Crystals of three elements: density and mean nearest-neighbour distance

The following table gives density and mean nearest-neighbour distance for 12 crystals of three elements, as calculated by VASP 6.6.1 at the PBEsol level. Unlike the other columns, mean atomic mass does not come from the calculations but from the formula.

```
crystal,structure,density (g/cm³),mean nearest-neighbour distance (Å),mean atomic mass (u)
GaIn5N6,P-6m2,7.087,2.1342,60.66
MgCuP,P4/nmm,4.448,2.4745,39.61
CsClO4,P4_2/nmc,3.262,1.7567,38.73
CsKTe,half-Heusler,3.235,3.6827,99.87
Cd7Se2S5,R3m,5.091,2.5449,78.94
MgMn2Co,F-43m,6.166,2.5657,48.28
NbTl3Se4,I-43m,7.182,2.6936,127.74
Ge6BiAs,R3m,7.188,2.7138,89.96
HgBiAs,R3m,9.830,2.8785,161.50
Ru3WO8,R-3,8.884,1.9691,51.25
Pt4TeS7,R3m,7.311,2.3939,94.36
LiBiS2,R-3m,5.598,2.7219,70.01
```

The largest value of mean nearest-neighbour distance belongs to CsKTe (3.6827 Å), the smallest to CsClO4 (1.7567 Å). Crystals with a higher mean atomic mass tend to have a larger mean nearest-neighbour distance. One exception: mean atomic mass is 94.36 u for Pt4TeS7 and 48.28 u for MgMn2Co, while mean nearest-neighbour distance is 2.3939 Å for Pt4TeS7 and 2.5657 Å for MgMn2Co, so the mean nearest-neighbour distance of Pt4TeS7 is smaller despite its higher mean atomic mass.